### Computed values of band gaps: crystals that contain oxygen

This table contains calculated band gaps for 8 crystals that contain oxygen. Method: WC. Program: GPAW. The crystal structures were relaxed beforehand with LDA. The mean atomic mass is not a calculated result. It follows from the chemical formula.

```json
[
  {"crystal": "Li2CuO2", "structure": "C2/c", "band gap (eV)": 0.00, "mean atomic mass (u)": 22},
  {"crystal": "BaSrRu2O6", "structure": "Imm2", "band gap (eV)": 0.00, "mean atomic mass (u)": 52},
  {"crystal": "WMo2TeO12", "structure": "Imm2", "band gap (eV)": 1.14, "mean atomic mass (u)": 43},
  {"crystal": "HfGe2SnO8", "structure": "P-1", "band gap (eV)": 2.02, "mean atomic mass (u)": 48},
  {"crystal": "Sr2ZrTiO6", "structure": "P4mm", "band gap (eV)": 2.02, "mean atomic mass (u)": 41},
  {"crystal": "Cs4WSO6", "structure": "P3", "band gap (eV)": 2.29, "mean atomic mass (u)": 70},
  {"crystal": "Ba2HfTiO6", "structure": "Pmm2", "band gap (eV)": 2.32, "mean atomic mass (u)": 60},
  {"crystal": "HfTiPb2O6", "structure": "P4mm", "band gap (eV)": 2.36, "mean atomic mass (u)": 74}
]
```

A larger band gap mostly goes with a higher mean atomic mass in this set. An exception is Sr2ZrTiO6: its band gap is larger than that of BaSrRu2O6 (2.02 eV against 0.00 eV), but its mean atomic mass is lower (41 u against 52 u). Splitting the table into the 3 crystals that contain titanium and the rest gives a mean band gap of 2.23 eV for the first group and 1.09 eV for the second. Whether each of these crystals can be synthesized is not established by these calculations, and some are known only as hypothetical structures.